This table gives calculated values of mean nearest-neighbour distance and density for 11 crystals of space group Immm. The calculations were done with PBEsol in VASP.

```
crystal    mean nearest-neighbour distance (Å)  density (g/cm³)
Mg3Te2Se                                2.8168              4.7
YSc2N3                                  2.2571              5.0
ZrTiGe2O8                               1.9305              5.4
Al2InN3                                 2.0470              5.9
Ti2NbCN2                                2.1312              6.4
NiAsSe                                  2.3519              6.7
Zr2NbCN2                                2.2473              7.5
TiW3Si8                                 2.6021              8.5
Hf2Ti3N5                                2.1356              9.3
Th2MnN3                                 2.1244             11.2
Hf2NbCN2                                2.2238             12.0
```

If you compare the density with the mean nearest-neighbour distance, you will not find any clear pattern here. The density ranges from 4.7 g/cm³ for Mg3Te2Se up to 12.0 g/cm³ for Hf2NbCN2.

A calculation like this says nothing about whether all of these crystals can be made. Some exist only on paper.